Crystals of space group Imm2 compared by density and mean nearest-neighbour distance

For 12 crystals of space group Imm2, the density and mean nearest-neighbour distance listed here come from calculations with PBE, carried out in Quantum ESPRESSO. Unlike the other columns, the mean atomic mass needs no calculation of this kind, since it comes straight from the formula.

| crystal | density (g/cm³) | mean atomic mass (u) | mean nearest-neighbour distance (Å) |
|---|---|---|---|
| ZnHg2Te3 | 6.9 | 141.56 | 2.75 |
| PdPtBr8 | 5.5 | 94.07 | 2.49 |
| AlGa2Sb3 | 4.9 | 88.62 | 2.69 |
| K2NaLiAu4S4 | 5.2 | 85.35 | 2.53 |
| Cu2Te | 6.5 | 84.90 | 2.52 |
| Sc2GeTe2Se2 | 5.1 | 82.24 | 2.72 |
| AlIn4B3Sb4As4 | 5.4 | 81.59 | 2.38 |
| TaCrN2 | 11.2 | 65.24 | 2.12 |
| Si3Sn2 | 4.1 | 64.33 | 2.54 |
| Zr3HfC2N2 | 8.4 | 63.02 | 2.31 |
| PdPtCl8 | 4.0 | 58.51 | 2.33 |
| GaFe2N3 | 6.0 | 37.24 | 1.86 |

The mean nearest-neighbour distance spans a range from 1.86 Å for GaFe2N3 up to 2.75 Å for ZnHg2Te3. Broadly speaking, a higher mean atomic mass goes hand in hand with a larger mean nearest-neighbour distance in this table. PdPtBr8 and Sc2GeTe2Se2 go against the tendency: PdPtBr8 has the higher mean atomic mass of the two (94.07 u against 82.24 u), while its mean nearest-neighbour distance is smaller (2.49 Å against 2.72 Å). Likewise, the mean atomic mass of Cu2Te is higher than that of Si3Sn2, 84.90 u against 64.33 u, and still its mean nearest-neighbour distance is smaller, with 2.52 Å for Cu2Te compared with 2.54 Å for Si3Sn2.